Mean nearest-neighbour distance and density across crystals that contain hafnium

Below are 13 crystals that contain hafnium. The mean nearest-neighbour distance and density shown for them are PET-MAD-S 1.6 results from UPET 0.3.1. The mean atomic mass needs no calculation of this kind. You can read it off the formula.

| crystal | mean nearest-neighbour distance (Å) | mean atomic mass (u) | density (g/cm³) |
|---|---|---|---|
| Zr3HfSi8 (Imm2) | 2.5639 | 56.40 | 5.65 |
| HfTi3O8 (Amm2) | 1.8832 | 37.51 | 5.66 |
| ZrHfNb2O8 (Pm) | 2.0577 | 48.63 | 7.15 |
| HfTiC2 (P6_3mc) | 2.0828 | 62.59 | 7.97 |
| HfSnO4 (P-4m2) | 2.0346 | 60.20 | 8.82 |
| Hf3TiO8 (Pmm2) | 1.9859 | 59.28 | 9.04 |
| Hf2TaVSi4 (Pmmm) | 2.5681 | 87.65 | 9.15 |
| ZrHfN2 (P4mm) | 2.2571 | 74.43 | 10.39 |
| HfPtSi2 (Pmc2_1) | 2.5397 | 107.44 | 10.95 |
| HfTaSiC (R3m) | 2.3383 | 99.88 | 11.39 |
| Hf4SiC3 (P6_3/mmc) | 2.3347 | 97.26 | 11.50 |
| Hf2NbMoN4 (P-6m2) | 2.2055 | 75.23 | 11.53 |
| Hf2TaNbC4 (P4/mmm) | 2.2648 | 84.86 | 12.01 |

Hf2TaNbC4 has the highest density here, 12.01 g/cm³. Zr3HfSi8 has the lowest, 5.65 g/cm³. Put the mean atomic mass next to the density. Where the mean atomic mass is higher, the density is mostly higher as well. HfPtSi2 and Hf2TaNbC4 break the pattern. The mean atomic mass of HfPtSi2 is higher: 107.44 u against 84.86 u. But its density is lower: 10.95 g/cm³ against 12.01 g/cm³. Here HfPtSi2 loses to Hf2TaNbC4 in density. Its atoms are heavier, so that cannot be it. Its atoms take more room, at 16.294 Å³ each against 11.736 Å³. Since density is mean atomic mass over volume per atom, that settles it. Here is another exception. HfTiC2 has the higher mean atomic mass, 62.59 u against 59.28 u for Hf3TiO8. Still, its density is lower: 7.97 g/cm³ against 9.04 g/cm³. Density is mean atomic mass over volume per atom. HfTiC2 has the heavier atoms. But its volume per atom is 13.038 Å³, against 10.889 Å³ for Hf3TiO8. That difference is big enough to make HfTiC2 less dense than Hf3TiO8. 4 of the crystals contain oxygen. Their average density comes to 7.67 g/cm³. The other crystals average 10.06 g/cm³.